### Density, formation energy and volume per atom for a set of crystals that contain lead

Here are the density, formation energy and volume per atom I calculated for 9 crystals that contain lead, using PBE as implemented in VASP. The mean atomic mass is listed only for reference, since it follows from the formula rather than from the calculations. PBE usually gives volumes slightly larger than measured, and so densities that are slightly too low.

| crystal | density (g/cm³) | mean atomic mass (u) | formation energy (eV/atom) | volume per atom (Å³) |
|---|---|---|---|---|
| SiPbB2O6 (R-3) | 5.468 | 35 | −2.24 | 10.72 |
| SrZrHfPbO6 (R3m) | 7.505 | 66 | −2.93 | 14.62 |
| Ca4Cu2PbBi (R-3m) | 5.459 | 88 | −0.40 | 26.75 |
| Mg3Pb3Se4S2 (P4mm) | 5.901 | 90 | −0.83 | 25.20 |
| Sn3PbSeS3 (P4/mmm) | 5.829 | 92 | −0.42 | 26.30 |
| ZnPb2S3 (P-3m1) | 6.837 | 96 | −0.46 | 23.32 |
| Cd3Pb3Se4S2 (P4mm) | 7.079 | 112 | −0.48 | 26.17 |
| GeSnPb8C6 (F-43m) | 8.533 | 120 | 1.32 | 23.37 |
| ZnSnPb6Te8 (P2/m) | 7.557 | 153 | −0.35 | 33.62 |

Of all the crystals in the table, ZnSnPb6Te8 has the largest volume per atom, at 33.62 Å³, while SiPbB2O6 has the smallest, at 10.72 Å³. The volume per atom follows the formation energy fairly well, in the sense that crystals whose formation energy is higher mostly have a larger volume per atom too. GeSnPb8C6 and Sn3PbSeS3 go against the trend. With a formation energy of 1.32 eV/atom, GeSnPb8C6 lies above Sn3PbSeS3 at −0.42 eV/atom, while its volume per atom is smaller, at 23.37 Å³ against 26.30 Å³.